Results for crystals of space group R-3m: band gaps

Values of band gaps for 11 crystals of space group R-3m are given below. They were calculated with GPAW at the r2SCAN+D3(BJ) level. Relaxation of the structures was done earlier with PBEsol, not with the method used here. Unlike the other columns, the mean atomic mass follows directly from the formula.

```
crystal  mean atomic mass (u)  band gap (eV)
LiCu3O2                 38.26          1.484
NaCu3O2                 40.94          1.541
GeC                     42.32          0.622
AlCu                    45.26          0.000
SrSi2                   47.93          0.000
NaInS2                  50.48          2.336
SrMgSe2                 67.47          2.752
NaInSe2                 73.94          1.506
CuBiS2                  84.16          0.306
CdSnAs2                 95.24          0.000
NaInTe2                 98.25          0.301
```

Down the group, with only one element changed, the band gap falls steadily: NaInS2 2.336 eV, NaInSe2 1.506 eV, NaInTe2 0.301 eV. No clear link between the band gap and the mean atomic mass is seen here. LiCu3O2 and NaInSe2 have nearly the same band gap, 1.484 eV and 1.506 eV. Their mean atomic masses differ clearly: 38.26 u against 73.94 u.